### Lattice parameter c and mean nearest-neighbour distance computed for crystals of space group Pmmn that contain gold

The lattice parameter c and mean nearest-neighbour distance given here for 6 crystals of space group Pmmn that contain gold are results of MACE-MPA-0 calculations carried out with MACE. Mean atomic masses are taken from the chemical formula and are not results of the calculations.

| crystal | mean atomic mass (u) | c (Å) | mean nearest-neighbour distance (Å) |
|---|---|---|---|
| Au3Pd3Ir4 | 167.91 | 8.0881 | 2.712 |
| AuPd3Pt | 142.26 | 8.0384 | 2.797 |
| InAu2Sb | 157.63 | 7.6017 | 2.849 |
| Cs3AuGe4 | 110.78 | 6.2361 | 3.015 |
| Rb3AuGe4 | 92.99 | 6.1985 | 2.933 |
| CuAu | 130.26 | 5.9821 | 2.655 |

A lattice parameter c of 8.0881 Å is calculated for Au3Pd3Ir4, the largest value in the table. The smallest, 5.9821 Å, belongs to CuAu. Crystals with a higher mean atomic mass tend to have a larger lattice parameter c as well. This does not hold for InAu2Sb and AuPd3Pt. The mean atomic mass of InAu2Sb is higher, 157.63 u against 142.26 u, while its lattice parameter c is smaller, 7.6017 Å against 8.0384 Å.